### Crystals that contain germanium: band gaps

This exercise uses 8 crystals that contain germanium. Their band gaps come from calculations with PBEsol in GPAW with local orbitals. All structures were first relaxed. This was done with PBE. Note the mean atomic mass column. It is taken from the formula, not from the calculations.

```
crystal            band gap (eV)  mean atomic mass (u)
Ge2Pb (P-6m2)               0.00                 117.5
Au2GeP2 (Cmcm)              0.00                 105.7
CaAl2Ge2 (P-3m1)            0.00                  47.9
CoGe2TeO6 (Fm-3m)           0.00                  42.8
TiGe2SnO6 (R3m)             1.26                  40.8
SiGeSn2O8 (Cmmm)            0.80                  38.8
GeO2 (P6_422)               2.91                  34.9
Si2GeO6 (C222)              4.45                  25.0
```

- Sort the crystals by mean atomic mass. The band gap then mostly falls. So a higher mean atomic mass tends to mean a smaller band gap.
- TiGe2SnO6 has a higher mean atomic mass than SiGeSn2O8 (40.8 u against 38.8 u). Yet its band gap is larger: 1.26 eV against 0.80 eV.
- Split the table in two. The 5 crystals that contain oxygen have a mean band gap of 1.88 eV. The rest have 0.00 eV.